Density, Debye temperature and maximum zone-centre phonon frequency without LO shift of crystals that contain hafnium

Calculations with SevenNet-l3i5, performed in SevenNet 0.13.0, provide the density, Debye temperature and maximum zone-centre phonon frequency without LO shift of the 9 crystals that contain hafnium tabulated below.

\begin{tabular}{lrrrr}
\hline
crystal & structure & density (g/cm³) & elastic Debye temperature (K) & max. phonon at Γ, no LO shift (cm⁻¹) \\
\hline
HfTi3CN3 & P4mm & 7.507 & 677.2 & 627 \\
Hf3Nb3Al6C10 & P-3m1 & 7.100 & 591.4 & 840 \\
Zr2HfN3 & P-3m1 & 9.224 & 530.2 & 487 \\
HfVO4 & P-42\_1m & 7.069 & 507.5 & 769 \\
HfGeO4 & Pc & 8.130 & 496.9 & 757 \\
HfTeO4 & Cmmm & 7.472 & 421.8 & 650 \\
RbLaHf2S6 & P4/mmm & 5.256 & 295.5 & 445 \\
HfVNi2 & P4/mmm & 10.158 & 222.5 & 312 \\
HfCu2HgS4 & I-42m & 6.055 & 186.5 & 365 \\
\hline
\end{tabular}

The Debye temperature ranges from 186.5 K for HfCu2HgS4 to 677.2 K for HfTi3CN3. In general, the Debye temperature is higher where the maximum zone-centre phonon frequency without LO shift is higher.

A counterexample is provided by HfVO4 and HfTi3CN3. The former has the higher maximum zone-centre phonon frequency without LO shift, 769 cm⁻¹ as opposed to 627 cm⁻¹, but the lower Debye temperature, 507.5 K as opposed to 677.2 K. HfGeO4 and Zr2HfN3 also depart from the tendency. The maximum zone-centre phonon frequency without LO shift of HfGeO4 is higher (757 cm⁻¹ compared with 487 cm⁻¹), but its Debye temperature is lower, at 496.9 K against 530.2 K for Zr2HfN3.